### Table of volume per atom and density for crystals of space group P6/mmm

The volume per atom and density of 6 crystals of space group P6/mmm follow. They were calculated with ABINIT, using PBE+D2. Mean atomic mass comes from the chemical formula alone, not from the calculations.

```
crystal  volume per atom (Å³)  mean atomic mass (u)  density (g/cm³)
MgB2                      9.4                    15             2.71
TiB2                      8.4                    23             4.59
CrB2                      7.5                    25             5.45
YB2                      11.9                    37             5.13
ZrB2                     10.1                    38             6.20
As                       24.6                    75             5.06
```

As a rule, the mean atomic mass is higher where the volume per atom is larger. The rule is not strict. An exception: MgB2 has a larger volume per atom than CrB2 (9.4 Å³ against 7.5 Å³). Its mean atomic mass is lower all the same (15 u against 25 u). The volume per atom is largest for As, 24.6 Å³, and smallest for CrB2, 7.5 Å³.